I ran PET-OMat-S+D3(BJ) calculations in UPET 0.3.1 for 14 crystals that contain indium, and the table collects their mean nearest-neighbour distance and density. I took the mean atomic mass straight from the formula, not from the calculations.

```
crystal             mean nearest-neighbour distance (Å)  mean atomic mass (u)  density (g/cm³)
In2TeSe (R3m)                                    2.7568                109.05              5.6
In2SbAs (P-4m2)                                  2.7127                106.58              5.6
AlGaIn2Sb4 (Fmm2)                                2.7029                101.67              5.3
InAgAsI (R3m)                                    2.6337                106.13              5.6
In6Se5S (Cm)                                     2.6317                 92.99              5.4
GaIn3SbAs3 (Pmm2)                                2.6181                 95.09              5.5
AlInSe3 (R32)                                    2.5903                 75.74              5.5
In4SeS3 (Pm)                                     2.5574                 79.30              5.5
GaInSeS (R3m)                                    2.5107                 73.89              4.8
AlGa2InAs4 (P-42m)                               2.4881                 72.62              5.0
GaIn2P3 (P3m1)                                   2.4512                 65.38              4.6
Sc3InN4 (P2/m)                                   2.2423                 38.21              5.5
Sc3InN4 (P-43m)                                  2.1092                 38.21              4.3
GaInCu2O4 (Pnnm)                                 1.9033                 46.95              6.3
```

Mean nearest-neighbour distance ranges from 1.9033 Å for GaInCu2O4 up to 2.7568 Å for In2TeSe. I see a general tendency for a higher mean atomic mass to go with a larger mean nearest-neighbour distance. GaInCu2O4 does not fit the trend. Compared with Sc3InN4 (P2/m), its mean atomic mass is higher (46.95 u against 38.21 u), while its mean nearest-neighbour distance is smaller (1.9033 Å against 2.2423 Å).

These calculations say nothing about whether every crystal listed here can actually be made, and some are known only on paper.